Calculated Fermi velocity, formation energy and Drude plasma energy for crystals that contain vanadium

Below you'll find Fermi velocity, formation energy and Drude plasma energy for 19 crystals that contain vanadium. These are calculated values. I used the unnamed code with r2SCAN.

\begin{tabular}{lrrrr}
\hline
crystal & structure & mean Fermi velocity (×10⁵ m/s) & formation energy (eV/atom) & Drude plasma energy (eV) \\
\hline
VRuSi & half-Heusler & 2.39 & -0.305 & 4.326 \\
V2AlC & R-3m & 2.49 & -0.522 & 3.947 \\
NbVC & P3m1 & 2.62 & -0.547 & 2.765 \\
V2Ga & I4/mmm & 2.88 & -0.247 & 4.038 \\
V2GeC & R3m & 2.94 & -0.532 & 3.951 \\
VWCN & P3m1 & 2.95 & -0.670 & 1.949 \\
V2Al & I4/mmm & 2.99 & -0.228 & 4.134 \\
VMoC2 & P-3m1 & 3.02 & -0.155 & 4.903 \\
V2GaC & R3m & 3.26 & -0.602 & 4.052 \\
TaVGe & P3m1 & 3.29 & 0.113 & 3.477 \\
TiVSiGe & Cmm2 & 3.29 & -0.339 & 4.559 \\
VWCS & R3m & 3.64 & -0.409 & 4.878 \\
VWPC & R3m & 3.66 & -0.344 & 4.051 \\
V2In & I4/mmm & 3.80 & -0.016 & 4.199 \\
Nb2V & I4/mmm & 3.98 & 0.048 & 7.241 \\
V2CN & P-6m2 & 4.20 & -0.874 & 5.212 \\
V2W & I4/mmm & 4.26 & -0.054 & 7.037 \\
NbVCN & R3m & 4.66 & -0.893 & 5.109 \\
NbVMo2 & F-43m & 6.25 & -0.080 & 7.542 \\
\hline
\end{tabular}

Crystals with a higher Drude plasma energy mostly have a higher Fermi velocity as well. It's a tendency, not a rule. Compare VRuSi with TaVGe. VRuSi has a higher Drude plasma energy (4.326 eV against 3.477 eV). Its Fermi velocity, though, is lower: 2.39 ×10⁵ m/s against 3.29 ×10⁵ m/s. The highest Drude plasma energy in the table belongs to NbVMo2 (7.542 eV). The lowest belongs to VWCN (1.949 eV). The series V2Al 4.134 eV, V2Ga 4.038 eV, V2In 4.199 eV changes just one element, down a group. Here the Drude plasma energy neither rises nor falls steadily.